**Calculated change in volume per atom, distance to the site's neighbours and maximum gap near the Fermi level of point defects in crystals that contain titanium**

For 8 point defects in crystals that contain titanium, we calculated the change in volume per atom, distance to the site's neighbours and maximum gap near the Fermi level with r2SCAN+rVV10, using the unnamed code. The results are collected in the table below.

```
crystal	crystal structure	defect	change in volume (%)	mean distance to neighbours (Å)	max. gap near the Fermi level (eV)
TiZnO3	R3c	As-doped, cell of 40 atoms	5.0	2.396	0.85
TiO2	I4_1/amd	5% H	0.0	2.039	2.68
Li2TiF6	P4_2/mnm	Bi-doped, cell of 36 atoms	4.4	2.119	2.00
Ti2GaPt2Sb	I-42d	Nb-doped, cell of 24 atoms	0.6	2.887	0.91
Sr3Ti2O7	I4/mmm	Se-doped, cell of 48 atoms	3.7	2.400	1.68
CaTiGeO5	C2/c	Pb-doped, cell of 32 atoms	3.4	2.026	2.46
TiNiO3	R-3	25% Fe	0.8	2.080	1.52
TiS2	CdI2 type	5.56% Br	1.8	2.676	0.38
```

In most cases, the crystal with the larger distance to the site's neighbours has the smaller maximum gap near the Fermi level. Compare TiO2 with 5% H and Pb-doped CaTiGeO5: TiO2 with 5% H has a larger distance to the site's neighbours, 2.039 Å against 2.026 Å, and still its maximum gap near the Fermi level of 2.68 eV is larger than the 2.46 eV of Pb-doped CaTiGeO5. The mean maximum gap near the Fermi level is 1.84 eV among the 5 crystals that contain oxygen and 1.10 eV among all others.